## Band gap on the k-point mesh and maximum atomic spin moment across crystals that contain vanadium

I ran 14 crystals that contain vanadium through VASP 6.6.1 at the r2SCAN level. The table gives their band gap on the k-point mesh and maximum atomic spin moment. All crystal structures come from an earlier relaxation with PBE+U. Gaps under 0.1 eV are given as zero. I didn't calculate the mean atomic mass. It's taken from the formula of each crystal.

| crystal | structure | mean atomic mass (u) | gap on the k-point mesh (eV) | max. spin moment of an atom (μB) |
|---|---|---|---|---|
| LiV4Bi5O18 | Cm | 55 | 2.1 | 0.0 |
| V4AuO10 | C2/m | 37 | 0.0 | 0.8 |
| Ba3VRhO6 | C2/c | 60 | 1.0 | 1.8 |
| KVZnF7 | Cmcm | 29 | 0.8 | 1.0 |
| VNiOF5 | P3_2 | 28 | 1.6 | 1.8 |
| V2TlAgO6 | C2/c | 51 | 2.1 | 0.0 |
| V6AgO15F | Amm2 | 29 | 0.3 | 0.0 |
| VCdAuF6 | P-31c | 53 | 0.0 | 1.9 |
| Cs2V2CrO8 | Pba2 | 42 | 0.8 | 1.9 |
| VAg2O3 | P2_1/c | 52 | 0.3 | 1.0 |
| VMnF5 | C2/c | 29 | 0.9 | 4.6 |
| VCoAgF6 | Cmm2 | 37 | 0.0 | 2.8 |
| La4V6O19 | C2 | 40 | 0.0 | 0.9 |
| SrV4O8 | C2/m | 32 | 0.0 | 1.7 |

In this set, band gap on the k-point mesh and maximum atomic spin moment look unrelated.